Values for volume per atom, formation energy and minimum direct gap of 9 crystals of two elements come from PBE calculations run in GPAW.

| crystal | structure | volume per atom (Å³) | formation energy (eV/atom) | minimum direct gap (eV) |
|---|---|---|---|---|
| BaS2 | C2/c | 30.157 | −1.4431 | 1.581 |
| Ba2S3 | I4_1md | 29.854 | −1.6458 | 1.547 |
| SiGe2 | I-4m2 | 22.679 | 0.0261 | 0.549 |
| SnF2 | rutile | 19.732 | −2.1680 | 2.794 |
| Ba2O3 | I4_1md | 19.591 | −2.0419 | 3.283 |
| BaF2 | Pnma | 18.723 | −3.8190 | 6.930 |
| NaC | I4_1/acd | 17.994 | 0.1566 | 3.530 |
| ZrO2 | Pca2_1 | 11.505 | −3.4314 | 3.963 |
| MgF2 | Pa-3 | 10.485 | −3.4481 | 6.729 |

At 30.157 Å³, the volume per atom of BaS2 is the largest here. The volume per atom of MgF2, 10.485 Å³, is the smallest. The volume per atom and the minimum direct gap tend to move in opposite directions: larger volume per atom, smaller minimum direct gap. BaS2 and SiGe2 go against this: BaS2 has the larger volume per atom (30.157 Å³ vs 22.679 Å³), yet its minimum direct gap is larger (1.581 eV vs 0.549 eV). Averaged over the 4 crystals that contain barium, the volume per atom is 24.581 Å³, against 16.479 Å³ for the rest.